These 16 fluorine interstitials in crystals that contain oxygen are listed with their maximum shift of a host atom and gap between filled and empty levels, which we calculated with PBEsol in VASP 6.6.1.

```
crystal    crystal structure                                                                       defect  max. shift of a host atom (Å)  gap between filled and empty levels (eV)
MgZnO2                 P-6m2                                             F interstitial, cell of 33 atoms                           0.15                                      0.00
GaIn3O6                   R3                                             F interstitial, cell of 41 atoms                           0.18                                      0.00
AlGaO3                   R32                                             F interstitial, cell of 41 atoms                           0.23                                      0.00
ZnIn2O4               spinel                                             F interstitial, cell of 29 atoms                           0.11                                      0.00
SnO2                P4_2/mnm                                             F interstitial, cell of 25 atoms                           0.36                                      0.50
GeO2                P4_12_12                                             F interstitial, cell of 25 atoms                           0.58                                      0.67
B2O3                  P3_121                                             F interstitial, cell of 46 atoms                           0.68                                      0.74
Cr2O3                   R-3c                                             F interstitial, cell of 41 atoms                           0.23                                      0.77
CrGaO3                   R32                                             F interstitial, cell of 41 atoms                           0.23                                      0.84
ZnWO4                   P2/c                                             F interstitial, cell of 25 atoms                           0.72                                      0.92
GeSn3O8                 Pmmm                                             F interstitial, cell of 25 atoms                           0.88                                      0.93
Hf3TiO8                I-42m                                             F interstitial, cell of 25 atoms                           0.89                                      0.97
Mg2SiO4               spinel                                             F interstitial, cell of 29 atoms                           1.07                                      1.19
LiAlO2                  R-3m  F interstitial, −0.75% biaxial strain in the (0001) plane, cell of 29 atoms                           0.45                                      1.19
MgO                rock salt                                             F interstitial, cell of 33 atoms                           0.77                                      1.24
MgZnSi2O6                 R3                                             F interstitial, cell of 41 atoms                           1.02                                      1.31
```

The maximum shift of a host atom spans from the F interstitial in ZnIn2O4, at 0.11 Å, to the F interstitial in Mg2SiO4, at 1.07 Å. On the whole, the crystals with a larger maximum shift of a host atom are also the ones with a larger gap between filled and empty levels. Take the F interstitial in GeO2 and the F interstitial in CrGaO3: the maximum shift of a host atom is larger for the F interstitial in GeO2 (0.58 Å against 0.23 Å), but the gap between filled and empty levels is smaller (0.67 eV against 0.84 eV).